Calculated band gaps for crystals of three elements

The following 8 crystals of three elements were calculated with rSCAN in Quantum ESPRESSO, and the table reports their band gaps. Before these calculations, all structures were relaxed with PBE. Of the quantities listed, the mean atomic mass is the one determined by the formula and not by the calculations.

\begin{tabular}{lrr}
\hline
crystal & mean atomic mass (u) & band gap (eV) \\
\hline
Co3IrSi4 (R3) & 60.17 & 0.0 \\
Ta3NbSi4 (Pmm2) & 93.51 & 0.0 \\
Zr3HfN4 (P-3m1) & 63.52 & 0.0 \\
Al2Ni9Pd (P4/mmm) & 57.39 & 0.0 \\
WMoO6 (P4mm) & 46.97 & 0.3 \\
ZrMoO5 (Pm) & 38.17 & 1.0 \\
Hf3TiO8 (Amm2) & 59.28 & 3.1 \\
Zr3TiO8 (I-42m) & 37.46 & 3.9 \\
\hline
\end{tabular}

The band gaps and mean atomic masses broadly run against each other: where the band gap is larger, the mean atomic mass is mostly lower. The trend does not hold for Hf3TiO8 and WMoO6. Although the band gap of Hf3TiO8 is larger (3.1 eV compared with 0.3 eV), its mean atomic mass of 59.28 u is higher than the 46.97 u of WMoO6.